Computed density and volume per atom for crystals that contain hafnium

For 14 crystals that contain hafnium, the table gives the density and volume per atom obtained from PBE calculations in CP2K 2026.2. The column of mean atomic mass needs no calculation, since it follows from the formula.

| crystal | structure | density (g/cm³) | volume per atom (Å³) | mean atomic mass (u) |
|---|---|---|---|---|
| HfSi2GeO8 | C2/m | 6.27 | 9.611 | 36.27 |
| HfSiGeSnO8 | P-1 | 6.74 | 10.803 | 43.83 |
| Zr3HfO8 | P-42m | 6.98 | 11.507 | 48.35 |
| HfTiO4 | Pc | 7.37 | 10.904 | 48.39 |
| Hf2Si3C5 | R3m | 6.62 | 12.566 | 50.13 |
| Zr2HfTiN4 | Pmm2 | 8.40 | 11.486 | 58.10 |
| Hf3VO8 | Cm | 7.12 | 13.876 | 59.53 |
| Hf2Ti2NbC5 | R3m | 8.94 | 11.248 | 60.57 |
| Hf3Ge3N8 | R-3m | 8.57 | 11.972 | 61.82 |
| Zr2Hf2TiN5 | R-3m | 9.49 | 11.508 | 65.73 |
| ZrHfS4 | Pc | 5.48 | 20.089 | 66.33 |
| MgHfAs2 | I-42d | 5.18 | 28.248 | 88.16 |
| Hf4WC5 | R-3m | 13.42 | 11.855 | 95.79 |
| Hf3N2 | R3m | 13.44 | 13.926 | 112.70 |

At 28.248 Å³, the volume per atom of MgHfAs2 is the largest in the set. That of HfSi2GeO8, 9.611 Å³, is the smallest. Crystals with a higher mean atomic mass mostly have a larger volume per atom as well. The tendency does not hold for Hf2Ti2NbC5 and Hf2Si3C5. Of the two, Hf2Ti2NbC5 has the higher mean atomic mass (60.57 u against 50.13 u), while its volume per atom is smaller: 11.248 Å³ against 12.566 Å³. Zr2Hf2TiN5 and ZrHfS4 have nearly the same mean atomic mass (65.73 u and 66.33 u) but clearly different volumes per atom: 11.508 Å³ and 20.089 Å³.